Crystals that contain silicon: density, formation energy, mean nearest-neighbour distance and density of states near the Fermi level

This table holds density, formation energy, mean nearest-neighbour distance and density of states near the Fermi level for 10 crystals that contain silicon, each obtained from rev-vdW-DF2 calculations run in VASP.

```
crystal	density (g/cm³)	formation energy (eV/atom)	mean nearest-neighbour distance (Å)	DOS within 0.2 eV of the Fermi level (states/eV per atom)
WSi2 (I4/mmm)	9.8	-0.314	2.61	0.09
Si2SnC (R3m)	4.5	0.241	2.11	0.29
Si3Ge2SnC2 (R3m)	4.8	0.179	2.15	0.24
Si2GeSnC2 (P3m1)	4.9	0.069	2.05	0.31
SiGeC (P-3m1)	4.2	0.127	1.93	0.19
Si2SnC3 (Imm2)	4.1	0.568	1.84	0.27
Si3GeC2 (Imm2)	3.8	0.104	1.99	0.13
Si2Ge2SnC (P3m1)	5.0	0.295	2.24	0.27
BeHg2SiC2 (P-6m2)	8.0	0.608	2.17	0.36
Si4GeSnC4 (R3m)	4.4	-0.069	1.99	0.16
```

The formation energy is highest for BeHg2SiC2 at 0.608 eV/atom and lowest for WSi2 at −0.314 eV/atom. Crystals with a higher formation energy mostly have a higher density of states near the Fermi level as well. The trend breaks for Si3Ge2SnC2 and Si2GeSnC2. Although the formation energy of Si3Ge2SnC2 is higher, at 0.179 eV/atom against 0.069 eV/atom, its density of states near the Fermi level of 0.24 states/eV per atom is lower than the 0.31 states/eV per atom of Si2GeSnC2.